**Crystals of space group I4/mmm compared by effective electron mass, longitudinal speed of sound and transverse speed of sound**

We calculated the effective electron mass, longitudinal speed of sound and transverse speed of sound of 15 crystals of space group I4/mmm with PBEsol. The calculations used VASP. The table gives the results.

```
crystal      electron mass (mₑ)  longitudinal speed of sound (km/s)  transverse speed of sound (km/s)
CsAuI3                    0.152                                1.96                             1.003
Cs2SnBr4Cl2               0.404                                2.12                             1.204
CsRbIBr                   0.292                                2.36                             1.311
Na2PtH4                   0.520                                3.07                             1.712
SnPb4Te5                  0.122                                3.21                             1.871
K2CdCl4                   0.489                                3.65                             1.844
Sr4Sb2O                   0.197                                4.22                             2.496
K2Na2HCl3                 1.367                                4.36                             2.497
K2ZnH4                    0.357                                4.40                             2.678
Na6SeS2                   0.260                                4.87                             2.839
Na2MgF4                   0.564                                6.10                             3.443
K2SrNb2O7                 0.417                                6.33                             3.587
YSc2InN4                  0.302                                7.76                             4.570
YSc2GaN4                  0.274                                8.14                             4.761
Sc3InN4                   0.278                                8.41                             5.027
```

The transverse speed of sound ranges from 1.003 km/s for CsAuI3 to 5.027 km/s for Sc3InN4. A trend links the two properties. When the transverse speed of sound is higher, the longitudinal speed of sound is usually higher as well.

An exception is SnPb4Te5. Its transverse speed of sound of 1.871 km/s is higher than the 1.844 km/s of K2CdCl4. Its longitudinal speed of sound of 3.21 km/s is lower than the 3.65 km/s of K2CdCl4. The 3 crystals that contain nitrogen have a mean transverse speed of sound of 4.786 km/s. The others have a mean of 2.207 km/s.